Crystals of space group Pm-3m: refractive index, density and mean nearest-neighbour distance

We consider 10 crystals of space group Pm-3m. Their refractive index, density and mean nearest-neighbour distance were calculated with Quantum ESPRESSO at the PBEsol level and are listed below.

| crystal | long-wavelength refractive index | density (g/cm³) | mean nearest-neighbour distance (Å) |
|---|---|---|---|
| NaLi3Cl4 | 1.702 | 2.145 | 2.619 |
| Ba3PbSe4 | 2.807 | 5.768 | 3.228 |
| Cs3NaI4 | 1.722 | 3.736 | 3.724 |
| Ba3SrTe4 | 2.514 | 5.161 | 3.438 |
| Cs4ClF3 | 1.549 | 4.164 | 3.145 |
| Cs3KH4 | 1.789 | 3.184 | 3.066 |
| Sr3AsBr3 | 2.240 | 4.066 | 3.089 |
| Li4Br3Cl | 1.853 | 3.315 | 2.667 |
| Ca3MgF8 | 1.515 | 3.293 | 2.247 |
| K4IF3 | 1.485 | 2.537 | 3.031 |

The mean nearest-neighbour distance is largest for Cs3NaI4, at 3.724 Å, and smallest for Ca3MgF8, at 2.247 Å. On the whole, the crystals with the higher density are also those with the larger mean nearest-neighbour distance. Not every pair follows this pattern. For Ba3PbSe4 the density is 5.768 g/cm³ and for Cs3NaI4 it is 3.736 g/cm³, so Ba3PbSe4 has the higher density, yet the mean nearest-neighbour distance of Ba3PbSe4, 3.228 Å, is smaller than the 3.724 Å of Cs3NaI4.